Listed here are 8 crystals that contain chlorine together with their minimum direct gaps. The calculations used LDA+SOC as implemented in GPAW. The structures used here had earlier been relaxed with PBE+D3(BJ). The mean atomic mass is not a calculated result. It follows from the formula.

```
crystal            minimum direct gap (eV)  mean atomic mass (u)
MgCl2 (R-3m)                           5.2                  31.7
CaCl2 (R-3m)                           5.1                  37.0
ZnCl2 (R-3m)                           3.9                  45.4
CdCl2 (R-3m)                           3.3                  61.1
BaCl2 (fluorite)                       5.3                  69.4
BaCl2 (P-62m)                          4.2                  69.4
BaCl2 (CdI2 type)                      4.6                  69.4
BaCl2 (Pnma)                           4.7                  69.4
```

No clear trend links mean atomic mass to minimum direct gap in this set. The minimum direct gap is largest for BaCl2 (fluorite) and smallest for CdCl2, at 5.3 eV and 3.3 eV respectively.